### Calculated density and volume per atom in crystals that contain tungsten

Calculated density and volume per atom are given here for 8 crystals that contain tungsten. The method is PBE, and the program is VASP 6.6.1. The mean atomic mass is taken from the formula, not from the calculations. PBE usually gives volumes slightly larger than measured. Densities therefore come out slightly too low.

```
crystal         structure  mean atomic mass (u)  density (g/cm³)  volume per atom (Å³)
HfWS4               P-43m                 81.76             5.36                  25.4
CsWS3    cubic perovskite                 82.59             6.06                  22.6
W2Si3                Cmmm                 90.39             7.68                  19.6
IrWGe4             P6/mmm                111.10            11.05                  16.7
W3Cl                 Cmmm                146.74            14.71                  16.6
CoW3           Cu3Au type                152.61            17.07                  14.8
WTe                P4/nmm                155.72             9.22                  28.1
W3I            Cu3Au type                169.60            15.73                  17.9
```

The density is highest for CoW3 (17.07 g/cm³). It is lowest for HfWS4 (5.36 g/cm³). The density and the mean atomic mass tend to rise together in this table. Compare W3Cl with WTe. The density of W3Cl is higher: 14.71 g/cm³ against 9.22 g/cm³. The mean atomic mass of W3Cl is lower: 146.74 u against 155.72 u. Each atom of WTe occupies 28.1 Å³. Each atom of W3Cl occupies 16.6 Å³. This is why WTe is less dense, even with heavier atoms. Density is the mean atomic mass divided by the volume per atom.